The work function and density of states near the Fermi level of 11 films with (0001) faces are given in the table. All of them were obtained from calculations with r2SCAN+rVV10 in VASP. For the crystal structures, a relaxation with another method, r2SCAN, was done first.

| crystal | crystal structure | film | work function (eV) | DOS within 0.2 eV of the Fermi level (states/eV per atom) |
|---|---|---|---|---|
| Ni3S2(0001) | R32 | 9.3 Å | 5.408 | 0.81 |
| AgAu2(0001) | CdI2 type | 21.1 Å | 5.067 | 0.27 |
| Ti3N2(0001) | R-3c | 9.5 Å | 4.604 | 0.73 |
| Zr3N2(0001) | R-3c | 10.4 Å | 4.581 | 0.66 |
| Cu2Sn3(0001) | P6_3/mmc | 18.8 Å | 4.442 | 0.34 |
| Ti3Pb(0001) | P6_3/mmc | 9.5 Å | 4.324 | 1.43 |
| WMo2(0001) | CdI2 type | 10.9 Å | 4.110 | 0.62 |
| LuAl3(0001) | P6_3/mmc | 9.2 Å | 4.095 | 0.61 |
| NbSi2(0001) | P6_222 | 8.8 Å | 4.065 | 0.72 |
| Sc3Al(0001) | P6_3/mmc | 9.9 Å | 3.828 | 1.44 |
| BaPb3(0001) | R-3m | 22.9 Å | 3.083 | 0.45 |

Of the crystals in the table, Ni3S2(0001) has the largest work function (5.408 eV) and BaPb3(0001) the smallest work function (3.083 eV). Knowing the work function of a crystal here tells you little about its density of states near the Fermi level.